Ran 15 crystals that contain boron in Elk with LDA. The table lists the resulting minimum direct gaps. Note on geometry. Relaxed earlier with PBEsol, a different method. The mean atomic mass column comes from the formula, not from the calculations.

```
crystal    structure  mean atomic mass (u)  minimum direct gap (eV)
BN       zinc blende                    12                      8.7
B2PN            P3m1                    17                      1.0
ScB3N4         P-43m                    17                      3.5
BP       zinc blende                    21                      3.4
AlGaBN3         P3m1                    25                      3.4
Al2BP3          P3m1                    26                      1.2
ZrBN2Cl        I-4m2                    33                      2.8
GaBP2           P3m1                    36                      1.0
GaBP2          P-4m2                    36                      0.6
AlBSbP          P3m1                    48                      1.1
HfBN2Cl        I-4m2                    51                      3.1
In2BP3         I-4m2                    56                      0.3
GaBAs2         P-4m2                    58                      0.6
GaBSbP          P3m1                    58                      0.8
InBSbP          P3m1                    70                      0.5
```

For minimum direct gap, BN is at the top with 8.7 eV and In2BP3 at the bottom with 0.3 eV. Where the minimum direct gap is larger, the mean atomic mass is mostly lower. Not all pairs follow. For HfBN2Cl, minimum direct gap is 3.1 eV and mean atomic mass is 51 u. For B2PN, minimum direct gap is 1.0 eV and mean atomic mass is 17 u. So the larger minimum direct gap comes with the higher mean atomic mass here. One element changes down a group: AlBSbP 1.1 eV, GaBSbP 0.8 eV, InBSbP 0.5 eV. Minimum direct gap falls at each step.